The table below lists the formation energy and effective electron mass of 12 crystals that contain lead, all calculated with r2SCAN in VASP 6.6.1.

| crystal | structure | formation energy (eV/atom) | electron mass (mₑ) |
|---|---|---|---|
| ZrTi2Pb3O9 | P4/mmm | -2.61 | 0.777 |
| CaMoPb2O6 | Fm-3m | -2.04 | 0.745 |
| Zn4PbTe4Se | R3m | -0.51 | 0.718 |
| Cs3SrPb2Cl9 | P-3m1 | -2.03 | 0.522 |
| BaHfSnPbO6 | P4/mmm | -2.67 | 0.442 |
| ZnPbTeSe | P3m1 | -0.50 | 0.411 |
| Sr3PbO4 | Pm-3m | -2.56 | 0.349 |
| Zr2HfPb3S9 | Cmmm | -1.16 | 0.329 |
| Sr2HfPbO6 | Pmm2 | -2.78 | 0.251 |
| CaPb2O5 | C2/c | -1.51 | 0.244 |
| Zn2GePb2O8 | C2/m | -1.26 | 0.198 |
| SiGePb2O8 | I-4 | -1.62 | 0.133 |

If you compare the effective electron mass with the formation energy crystal by crystal, no clear trend appears. ZnPbTeSe stands out with the highest formation energy in the table (-0.50 eV/atom), while the lowest formation energy belongs to Sr2HfPbO6 (-2.78 eV/atom).

ZrTi2Pb3O9 and Sr3PbO4 have nearly the same formation energy, -2.61 eV/atom and -2.56 eV/atom, but clearly different values of effective electron mass: 0.777 mₑ and 0.349 mₑ. If we separate out the 3 crystals that contain zinc, their formation energy averages -0.76 eV/atom, against -2.11 eV/atom for the others.